Density of states near the Fermi level and work function for a set of films with (110) faces

Below are 11 films with (110) faces with their density of states near the Fermi level and work function, all calculated with r2SCAN using VASP 6.6.1. Structures: relaxed with PBEsol before the calculations reported here.

```
crystal	crystal structure	film	DOS within 0.2 eV of the Fermi level (states/eV per atom)	work function (eV)
VIr(110)	P4/mmm	7.7 Å	1.26	4.9
Ti2Al3Co(110)	P4mm	8.2 Å	0.83	4.2
TiRu2W(110)	P4/mmm	8.4 Å	0.83	4.7
YCu(110)	CsCl type	7.3 Å	0.78	3.2
NiRuGe2(110)	P4/mmm	8.5 Å	0.63	4.7
W2MoSi6(110)	I4/mmm	4.5 Å	0.60	4.4
ZnGaNi2(110)	P4/mmm	10.1 Å	0.55	4.8
LaIrP(110)	I4_1md	5.8 Å	0.43	3.2
TiTa2W2C5(110)	I4/mmm	4.4 Å	0.41	3.5
LaH2(110)	fluorite	5.9 Å	0.37	1.6
Zr2HfN3(110)	I4/mmm	6.8 Å	0.33	2.0
```

Where the work function is larger, the density of states near the Fermi level tends to be higher as well. ZnGaNi2(110) breaks this tendency: its work function is larger than that of Ti2Al3Co(110) (4.8 eV against 4.2 eV), yet its density of states near the Fermi level is lower (0.55 states/eV per atom against 0.83 states/eV per atom). The highest density of states near the Fermi level belongs to VIr(110), at 1.26 states/eV per atom, and the lowest density of states near the Fermi level to Zr2HfN3(110), at 0.33 states/eV per atom.